Here are 11 crystals that contain hafnium together with their bulk modulus, electronic permittivity and minimum direct gap. These values are calculated, not measured: the method is PBEsol, and the program is VASP.

\begin{tabular}{lrrr}
\hline
crystal & bulk modulus (GPa) & electronic relative permittivity & minimum direct gap (eV) \\
\hline
HfCoBi (half-Heusler) & 138.7 & 19.76 & 1.44 \\
HfPbO3 (cubic perovskite) & 181.4 & 6.71 & 2.39 \\
Sr2HfTiO6 (Fm-3m) & 180.9 & 5.23 & 2.49 \\
Hf3SnO8 (Immm) & 218.4 & 4.63 & 2.66 \\
HfSi2GeO8 (P-1) & 255.1 & 4.19 & 2.72 \\
BaHf2SnO6 (P4/mmm) & 177.3 & 5.82 & 3.14 \\
MgHfZnSnO6 (R3) & 175.8 & 4.34 & 3.16 \\
Sr2ZrHfO6 (P4/m) & 160.2 & 4.56 & 3.56 \\
HfGeO3 (R3m) & 129.1 & 4.93 & 3.58 \\
Zr2HfO6 (C2) & 31.9 & 2.80 & 4.71 \\
HfSiO4 (I4\_1/amd) & 234.9 & 3.97 & 5.69 \\
\hline
\end{tabular}

- Of all the crystals listed, HfCoBi has the highest electronic permittivity, 19.76, while Zr2HfO6 has the lowest, 2.80.
- As a rule, a larger minimum direct gap tends to come with a lower electronic permittivity in this table, though not in every case.
- Compare HfGeO3 and HfSi2GeO8. HfGeO3 has the larger minimum direct gap, 3.58 eV against 2.72 eV. But its electronic permittivity, 4.93, is higher than the 4.19 of HfSi2GeO8.
- BaHf2SnO6 and Hf3SnO8 also go against the tendency. The minimum direct gap of BaHf2SnO6 is larger (3.14 eV versus 2.66 eV), and still the electronic permittivity of BaHf2SnO6, at 5.82, is higher than that of Hf3SnO8, at 4.63.